This table collects the calculated volume per atom and density of states near the Fermi level of 9 crystals that contain selenium. CP2K serves for all calculations, which use PBE.

| crystal | structure | volume per atom (Å³) | DOS within 0.2 eV of the Fermi level (states/eV per atom) |
|---|---|---|---|
| LuPb2AsSe6 | P4/mmm | 29.6 | 0.698 |
| KHf2InSe6 | Amm2 | 29.2 | 0.314 |
| Zn2Pb2Te3Se | Pmmm | 29.1 | 0.294 |
| CdHgPbSe3 | P-6 | 28.6 | 0.634 |
| SbSe | rock salt | 27.4 | 0.730 |
| HfSnSe4 | R-3m | 25.4 | 0.382 |
| CuSnTeSe | R3m | 24.1 | 0.433 |
| YSe | rock salt | 24.0 | 0.502 |
| NiAgSe2S2 | P2/m | 19.4 | 0.556 |

The density of states near the Fermi level and the volume per atom show no clear relation in this table. With 0.730 states/eV per atom, SbSe reaches the highest density of states near the Fermi level of the set. Zn2Pb2Te3Se marks the other end with 0.294 states/eV per atom.